### Debye temperature, volume per atom and density of crystals of space group Cm that contain nitrogen from calculation

We calculated the Debye temperature, volume per atom and density of 14 crystals of space group Cm that contain nitrogen with PET-OMAD-S, using UPET, and collect the results in the table below.

| crystal | elastic Debye temperature (K) | volume per atom (Å³) | density (g/cm³) |
|---|---|---|---|
| ScAl3N4 | 715.61 | 11.34 | 3.3 |
| MgAl4SnN6 | 703.32 | 11.51 | 4.0 |
| Al2Ga2SbN3 | 393.38 | 16.23 | 4.6 |
| Sc4AlInN6 | 752.17 | 10.93 | 5.1 |
| AlGaInN3 | 545.68 | 12.39 | 5.7 |
| AlGaIn3N5 | 453.82 | 13.51 | 6.3 |
| AlGaIn4N6 | 450.48 | 13.88 | 6.4 |
| GaInN2 | 458.66 | 13.34 | 6.6 |
| YScIn2N4 | 535.01 | 12.66 | 6.9 |
| HfNb5C3N3 | 602.75 | 10.98 | 9.1 |
| Zr2WMoN4 | 607.26 | 10.94 | 9.8 |
| TaNbN | 433.75 | 13.15 | 12.1 |
| Ta5NbN3 | 407.87 | 13.12 | 14.6 |
| TaWCN | 582.60 | 10.52 | 15.4 |

With a Debye temperature of 752.17 K, Sc4AlInN6 stands at the upper end of the range, while Al2Ga2SbN3, at 393.38 K, marks the lower end. For the majority of entries, a crystal whose Debye temperature is higher than that of another has a smaller volume per atom. For ScAl3N4 and TaWCN the trend is reversed: ScAl3N4 has the higher Debye temperature of the two (715.61 K against 582.60 K), while its volume per atom is larger (11.34 Å³ against 10.52 Å³). AlGaIn3N5 and Ta5NbN3 provide another counterexample, since AlGaIn3N5 combines the higher Debye temperature of the two (453.82 K vs. 407.87 K) with a volume per atom that is larger than that of Ta5NbN3 (13.51 Å³ vs. 13.12 Å³). A mean Debye temperature of 667.60 K is found for the 3 crystals that contain scandium, and one of 512.69 K for all others.